We calculated density of states near the Fermi level and mean nearest-neighbour distance for 17 films that contain lanthanum. The method was PBE. The program was VASP. The results are listed below.

```
crystal           crystal structure                     film  DOS within 0.2 eV of the Fermi level (states/eV per atom)  mean nearest-neighbour distance (Å)
CaLa5(010)                     C2/m                    5.6 Å                                                        2.2                               3.5808
LaY(10-10)                     R-3m                    7.4 Å                                                        2.0                               3.4653
La9InSn2(111)                     –   9 Å, Sn at the surface                                                        1.3                               3.4316
La4BiSb(100)                   I4mm                    4.7 Å                                                        2.0                               3.2469
LaGa2Bi3(001)                     –  10 Å, Ga at the surface                                                        1.1                               3.1740
LaMgHg2(110)                Heusler                    5.3 Å                                                        0.8                               3.1673
LaZn(110)                 CsCl type                    5.3 Å                                                        1.5                               3.0770
La3Al2Ga3Sn(100)                  –  13 Å, Sn at the surface                                                        0.9                               2.8744
LaSc2Se3(001)                     –   9 Å, Sc at the surface                                                        0.7                               2.8242
LaZnNi(10-10)                 P-62m                    6.3 Å                                                        0.9                               2.6884
La2InNi2(101)                P4/mbm                    3.5 Å                                                        0.9                               2.6325
LaNi2As2(100)                P4/nmm                    8.5 Å                                                        0.7                               2.4854
La2GaCo2Si(100)                   –   8 Å, Ga at the surface                                                        0.9                               2.4786
LaCoSi(100)                       –   8 Å, Si at the surface                                                        0.6                               2.4643
LaCuSbO(101)                 P4/nmm                    7.6 Å                                                        0.4                               2.3850
La2SiC3(001)                      –  13 Å, Si at the surface                                                        0.4                               1.8885
LaC2(001)                    I4/mmm                   13.1 Å                                                        0.3                               1.7176
```

Where the density of states near the Fermi level is higher, the mean nearest-neighbour distance is usually larger too. La2GaCo2Si(100) and LaSc2Se3(001) run against this tendency. The density of states near the Fermi level of La2GaCo2Si(100) is higher, at 0.9 states/eV per atom against 0.7 states/eV per atom. Yet its mean nearest-neighbour distance is smaller, at 2.4786 Å against 2.8242 Å.

The tendency also fails for LaZnNi(10-10) and LaMgHg2(110). LaZnNi(10-10) has the higher density of states near the Fermi level of the two, with 0.9 states/eV per atom compared to 0.8 states/eV per atom. Its mean nearest-neighbour distance of 2.6884 Å is nevertheless smaller than the 3.1673 Å of LaMgHg2(110). The density of states near the Fermi level ranges from 0.3 states/eV per atom for LaC2(001) to 2.2 states/eV per atom for CaLa5(010).